## Computed band gap and electronic permittivity for a set of crystals of space group Amm2 that contain oxygen

The following table gathers calculated values of the band gap and electronic permittivity for 9 crystals of space group Amm2 that contain oxygen. All of them come from PBEsol calculations carried out in VASP 6.6.1.

```
crystal    band gap (eV)  electronic relative permittivity
BaTiO3             2.098                             6.028
Li8GeSnO8          3.207                             3.173
TaSbO5             1.210                             4.708
BaSiO3             3.025                             3.819
ZnSiO3             2.836                             2.904
VIn2PO8            2.791                             3.739
ZrHfTi2O8          2.369                             6.849
Hf3TiO8            2.764                             5.862
HfTiGe2O6          2.423                             6.033
```

On the whole, the band gap is smaller in crystals whose electronic permittivity is higher, although not in every case. The tendency breaks down for HfTiGe2O6 and TaSbO5: HfTiGe2O6 has the higher electronic permittivity of the two (6.033 against 4.708), yet its band gap (2.423 eV) is larger than that of TaSbO5 (1.210 eV). Of the crystals in the table, Li8GeSnO8 has the largest band gap, at 3.207 eV, and TaSbO5 the smallest, at 1.210 eV.